A table of volume per atom, lattice parameter c and density for crystals of space group R-3 that contain fluorine

For this table we took 7 crystals of space group R-3 that contain fluorine and ran CHGNet 0.3.0 calculations in the chgnet package to get their volume per atom, lattice parameter c and density.

```
crystal  volume per atom (Å³)   c (Å)  density (g/cm³)
CdSnF6                 16.041  14.847             4.47
NaAsF6                 14.713  14.399             2.99
MgMoF6                 14.542  13.967             3.34
CrSnF6                 14.457  14.464             4.09
CuSnF6                 13.934  14.055             4.41
CuMoF6                 13.832  14.093             4.10
LiAsF6                 12.726  13.175             3.19
```

CdSnF6 stood out with the largest lattice parameter c of the set, 14.847 Å, and LiAsF6 with the smallest lattice parameter c, 13.175 Å. We saw lattice parameter c follow volume per atom in the main, so that a larger volume per atom usually went with a larger lattice parameter c. Take MgMoF6 and CuMoF6. MgMoF6 had a larger volume per atom (14.542 Å³ vs. 13.832 Å³) but a smaller lattice parameter c (13.967 Å vs. 14.093 Å), which went against the trend.